The transverse speed of sound and band gap of 15 crystals with the zinc-blende structure were computed with LDA. GPAW 26.7.0 was used for all runs, and the table shows the results.

| crystal | transverse speed of sound (km/s) | band gap (eV) |
|---|---|---|
| HgS | 1.41 | 0.000 |
| HgSe | 1.32 | 0.000 |
| HgTe | 1.35 | 0.000 |
| InN | 2.78 | 0.000 |
| InSb | 1.93 | 0.000 |
| GaSb | 2.42 | 0.148 |
| CdSe | 1.69 | 0.407 |
| SiGe | 3.83 | 0.445 |
| CuCl | 1.58 | 0.632 |
| AlSb | 2.64 | 1.126 |
| SiC | 7.68 | 1.300 |
| AlAs | 3.30 | 1.322 |
| ZnTe | 2.12 | 1.336 |
| GeC | 5.12 | 1.576 |
| BeTe | 2.85 | 1.792 |

In general, a higher transverse speed of sound goes with a larger band gap. InN and CuCl go against this. InN has a higher transverse speed of sound (2.78 km/s against 1.58 km/s), yet its band gap is smaller (0.000 eV against 0.632 eV). The mean band gap is 0.000 eV for the 3 crystals that contain mercury, and 0.840 eV for the others.